### Crystals that contain titanium: shear modulus and volume per atom

For 8 crystals that contain titanium, the shear modulus and volume per atom were calculated with r2SCAN, using the unnamed code, and are given below.

| crystal | shear modulus (GPa) | volume per atom (Å³) |
|---|---|---|
| TiAlCuW (F-43m) | 52 | 14.64 |
| Ba2TiSnO6 (Amm2) | 91 | 13.62 |
| BaSrTiSnO6 (I-4) | 102 | 13.03 |
| ZrTiSi2 (Pmn2_1) | 102 | 16.22 |
| TiSnO4 (Cmmm) | 109 | 11.25 |
| Ti2Al2RhIrRu2 (I4mm) | 118 | 13.95 |
| TiNbCN (P3m1) | 163 | 10.72 |
| TiNbN2 (P-6m2) | 182 | 10.29 |

The calculated shear modulus was highest for TiNbN2 (182 GPa) and lowest for TiAlCuW (52 GPa). Where the volume per atom was larger, the shear modulus was usually lower. One counterexample was Ti2Al2RhIrRu2, whose volume per atom of 13.95 Å³ was larger than that of BaSrTiSnO6, at 13.03 Å³. Its shear modulus, 118 GPa, was nevertheless higher than the 102 GPa found for BaSrTiSnO6.

Whether every crystal listed can actually be made was not shown by these calculations. Some exist only on paper.